Crystals of two elements: band gap and formation energy

For 6 crystals of two elements, the table gives the band gap and formation energy as obtained from LDA calculations carried out with the unnamed plane-wave code. The column with the mean atomic mass is taken from the formula of each crystal rather than computed.

```
crystal    structure  mean atomic mass (u)  band gap (eV)  formation energy (eV/atom)
ZrO2       cotunnite                 41.07           2.80                      -3.782
TiO2     baddeleyite                 26.62           2.20                      -3.410
CsCl       rock salt                 84.18           4.73                      -2.146
Ta2Si         I4/mcm                129.99           0.00                      -0.586
FeSi2         P4/mmm                 37.34           0.00                      -0.557
Ti3Al       P6_3/mmc                 42.65           0.00                      -0.293
```

On the whole, the formation energy is lower where the band gap is larger. An exception is found in CsCl and ZrO2, where the crystal with the larger band gap, CsCl (4.73 eV against 2.80 eV), has the higher formation energy, -2.146 eV/atom against -3.782 eV/atom.